# Effective electron mass and band gap computed for crystals of space group Cm

For 20 crystals of space group Cm, the table gives the effective electron mass and band gap as calculated in SIESTA 5.4.2 at the PW91 level. Before the calculations, each structure was relaxed using PBE.

| crystal | electron mass (mₑ) | band gap (eV) |
|---|---|---|
| ZnSn2PbO6 | 0.43 | 1.95 |
| Si3Sn2C5 | 0.30 | 1.10 |
| ScGa3O6 | 0.29 | 2.43 |
| AlGa3O6 | 0.26 | 2.36 |
| Si9Ge5 | 0.25 | 0.58 |
| AlInO3 | 0.25 | 1.51 |
| MgZnSn2O6 | 0.25 | 1.62 |
| ScAl3In2N6 | 0.24 | 1.76 |
| ScAl2GaIn2N6 | 0.21 | 1.52 |
| Ga3InO6 | 0.20 | 1.54 |
| ScAlGa2In2N6 | 0.17 | 1.27 |
| Ge2SnTe2Se | 0.16 | 0.32 |
| ScGa3In2N6 | 0.14 | 1.05 |
| Al6Sb3AsP2 | 0.14 | 0.44 |
| In2Cd3GeO8 | 0.12 | 0.30 |
| Zn2Cd2HgS5 | 0.12 | 1.04 |
| Al6Sb3As2P | 0.12 | 0.46 |
| Al3Ga2Sb3As2 | 0.05 | 0.39 |
| AlGa2As3 | 0.04 | 0.56 |
| AlGa4As5 | 0.03 | 0.46 |

The band gap ranges from 0.30 eV for In2Cd3GeO8 to 2.43 eV for ScGa3O6. Compared pair by pair, the crystal whose band gap is larger usually has the larger effective electron mass too. ScAl3In2N6 and Si3Sn2C5 go against this tendency. ScAl3In2N6 has the larger band gap (1.76 eV against 1.10 eV), yet its effective electron mass is smaller: 0.24 mₑ against 0.30 mₑ. The 5 crystals that contain arsenic have a mean band gap of 0.46 eV, the others a mean of 1.36 eV.